### Formation energy, density and volume per atom of crystals that contain iridium

This table collects calculated values for 6 crystals that contain iridium. The properties shown are formation energy, density and volume per atom, and every value comes from PW91 calculations in GPAW 26.7.0.

| crystal | formation energy (eV/atom) | density (g/cm³) | volume per atom (Å³) |
|---|---|---|---|
| Co3IrSi3Ge (R3) | -0.4348 | 9.048 | 12.1 |
| IrRuSi2 (P4/mmm) | -0.3808 | 10.986 | 13.2 |
| NbIrRu2 (Heusler) | 0.1360 | 13.306 | 15.2 |
| IrSi (CsCl type) | -0.2002 | 13.413 | 13.6 |
| CuIr (P4/mmm) | 0.2751 | 15.743 | 13.5 |
| IrRu (P4/mmm) | -0.0291 | 17.235 | 14.1 |

The formation energy spans a range from -0.4348 eV/atom for Co3IrSi3Ge up to 0.2751 eV/atom for CuIr. These are the lowest and highest values in the table. The density and the formation energy tend to go together here. In most cases, a crystal whose density is higher also has a formation energy that is higher, although there can be exceptions.

One exception is given by IrSi and NbIrRu2, with values of density of 13.413 g/cm³ and 13.306 g/cm³ and values of formation energy of -0.2002 eV/atom and 0.1360 eV/atom. Here the crystal with the higher density, IrSi, has the lower formation energy. We can split the table into two groups. The 3 crystals that contain silicon have an average formation energy of -0.3386 eV/atom, and the other crystals average 0.1273 eV/atom. Looking only at the density, we could hardly tell NbIrRu2 (13.306 g/cm³) from IrSi (13.413 g/cm³). Their formation energy, however, is clearly different, with 0.1360 eV/atom for NbIrRu2 and -0.2002 eV/atom for IrSi.